Maximum atomic spin moment and density of states near the Fermi level of crystals of space group R3m from calculation

Calculations with r2SCAN+rVV10 in VASP 6.6.1 provided the maximum atomic spin moment and density of states near the Fermi level of the 11 crystals of space group R3m listed here. The crystal structures were relaxed beforehand with PBEsol. Only the chemical formula is needed for the mean atomic mass, so it is not a result of the calculations.

\begin{tabular}{lrrr}
\hline
crystal & mean atomic mass (u) & max. spin moment of an atom (μB) & DOS within 0.2 eV of the Fermi level (states/eV per atom) \\
\hline
BiFeO3 & 62.6 & 3.88 & 0.3 \\
AlFe4Pd2Bi & 84.0 & 3.07 & 0.4 \\
ZnFeTe2 & 94.1 & 3.35 & 0.4 \\
InFeO3 & 43.7 & 3.35 & 0.4 \\
Co3Sn2TeSe & 88.7 & 1.29 & 0.5 \\
ZnCoTe2 & 94.9 & 2.00 & 0.5 \\
Co3PtRh & 95.0 & 2.05 & 0.9 \\
FeCoNi2 & 58.0 & 3.07 & 0.9 \\
CoNi2Cu & 60.0 & 1.89 & 0.9 \\
Ni2CuRu & 70.5 & 0.65 & 1.1 \\
CoNi2Ru & 69.3 & 2.04 & 1.1 \\
\hline
\end{tabular}

As a tendency, the density of states near the Fermi level is lower for the crystals with a larger maximum atomic spin moment. CoNi2Ru does not follow this tendency: its maximum atomic spin moment is larger than that of Co3Sn2TeSe (2.04 μB compared with 1.29 μB), yet its density of states near the Fermi level is higher (1.1 states/eV per atom compared with 0.5 states/eV per atom). Averaged over the 5 crystals that contain iron, the maximum atomic spin moment is 3.34 μB, compared with 1.65 μB for the rest. The largest maximum atomic spin moment belongs to BiFeO3 (3.88 μB). The smallest belongs to Ni2CuRu (0.65 μB).